Defect formation energy and maximum shift of a host atom calculated for germanium vacancies

The defect formation energy and maximum shift of a host atom shown here were obtained from SevenNet-0 calculations in SevenNet 0.13.0 for 12 germanium vacancies.

| crystal | crystal structure | defect | defect formation energy (eV) | max. shift of a host atom (Å) |
|---|---|---|---|---|
| Ge7Sn | Amm2 | Ge vacancy (site 3 of 5), cell of 31 atoms | 0.6 | 2.114 |
| Ti2Pt2SiGe | R3m | Ge vacancy, cell of 23 atoms | 2.1 | 0.057 |
| Si3Ge3N8 | R3 | Ge vacancy, cell of 27 atoms | 8.1 | 0.144 |
| SiGe3Sn2 | P3m1 | Ge vacancy (next to 1 Ge and 3 Si), cell of 23 atoms | 0.6 | 2.095 |
| Si2GeN4 | Pm | Ge vacancy (site 1 of 2), cell of 27 atoms | 8.4 | 0.195 |
| Si3Ge2 | R3m | Ge vacancy (site 3 of 4), cell of 29 atoms | 2.3 | 0.345 |
| Ge4SnC3 | P3m1 | Ge vacancy (site 4 of 4), cell of 31 atoms | 0.3 | 0.665 |
| SiGe5Sn2 | P3m1 | Ge vacancy (site 1 of 5), −2.4% biaxial strain in the (0001) plane, cell of 31 atoms | 0.3 | 2.065 |
| MgZnGe2O6 | R3 | Ge vacancy (site 1 of 2), cell of 39 atoms | 9.8 | 0.362 |
| Si13Ge3 | Cm | Ge vacancy (site 3 of 3), cell of 31 atoms | 2.1 | 0.332 |
| Si7Ge | Pm | Ge vacancy, cell of 31 atoms | 2.3 | 0.287 |
| SiGeSn2 | P-4m2 | Ge vacancy, +0.5% biaxial strain in the (001) plane, cell of 31 atoms | 0.9 | 0.425 |

The mean defect formation energy was 0.5 eV for the 5 crystals that contain tin and 5.0 eV for the remaining ones. Crystals with a higher defect formation energy tended to have a smaller maximum shift of a host atom. An exception to this was the Ge vacancy in MgZnGe2O6: its defect formation energy (9.8 eV) was higher than that of the Ge vacancy in Ti2Pt2SiGe (2.1 eV), but its maximum shift of a host atom (0.362 Å) was larger than that of the Ge vacancy in Ti2Pt2SiGe (0.057 Å). All defects were treated as neutral. Their energies referred to atoms exchanged with the pure elements.